Band gaps of crystals that contain gallium

For 8 crystals that contain gallium, the band gaps given below were obtained from PBE calculations performed in GPAW 26.7.0. Geometries were taken from a prior relaxation with PBEsol. Unlike the other quantities, the mean atomic mass is obtained from the formula rather than from the calculations.

<table>
<tr><th>crystal</th><th>structure</th><th>band gap (eV)</th><th>mean atomic mass (u)</th></tr>
<tr><td>ScGa2B3N6</td><td>Cm</td><td>2.519</td><td>25.07</td></tr>
<tr><td>YScGaN3</td><td>Cm</td><td>1.803</td><td>40.93</td></tr>
<tr><td>GaInN2</td><td>R-3m</td><td>0.614</td><td>53.14</td></tr>
<tr><td>GaAl3As4</td><td>Cc</td><td>1.397</td><td>56.29</td></tr>
<tr><td>AlGa5As4P2</td><td>R3</td><td>0.932</td><td>61.44</td></tr>
<tr><td>Al2Ga3As5</td><td>Imm2</td><td>1.062</td><td>63.77</td></tr>
<tr><td>LaMnGa2</td><td>P4/mmm</td><td>0.000</td><td>83.32</td></tr>
<tr><td>ZrHf5Ga2N2</td><td>Cm</td><td>0.000</td><td>115.11</td></tr>
</table>

For the majority of entries, a larger band gap is accompanied by a lower mean atomic mass. Al2Ga3As5 and GaInN2 run counter to this trend. The band gap is 1.062 eV for Al2Ga3As5 and 0.614 eV for GaInN2, whereas the mean atomic mass is 63.77 u and 53.14 u, so that the mean atomic mass of Al2Ga3As5 is higher despite its larger band gap.